Calculated values: minimum direct gaps of crystals of two elements

In the following table, 13 crystals of two elements are compared by their minimum direct gaps, as calculated with rSCAN in Quantum ESPRESSO. For the relaxation of the structures, which was done first, PBEsol was used. No calculation is involved in the mean atomic mass, which is obtained from the formula of each crystal.

```
crystal           minimum direct gap (eV)  mean atomic mass (u)
LiCl (rock salt)                     7.32                 21.20
KF (rock salt)                       6.89                 29.05
SiO2 (P6_3/mmc)                      5.97                 20.03
Si3N4 (P6_3/m)                       5.19                 20.04
CsI (rock salt)                      4.47                129.91
KH (rock salt)                       3.81                 20.05
FeF3 (R-3c)                          3.54                 28.21
RbH (rock salt)                      3.20                 43.24
TiO2 (Pbca)                          2.84                 26.62
BaO2 (I4/mmm)                        2.66                 56.44
CsH (rock salt)                      2.52                 66.96
CoF2 (rutile)                        1.52                 32.31
LiS (P6_3/mmc)                       1.37                 19.50
```

Within this set, the minimum direct gap does not follow the mean atomic mass in any recognizable way. Along KH 3.81 eV, RbH 3.20 eV, CsH 2.52 eV, where a single element is exchanged for the one below it in the periodic table, every step brings a decrease in minimum direct gap.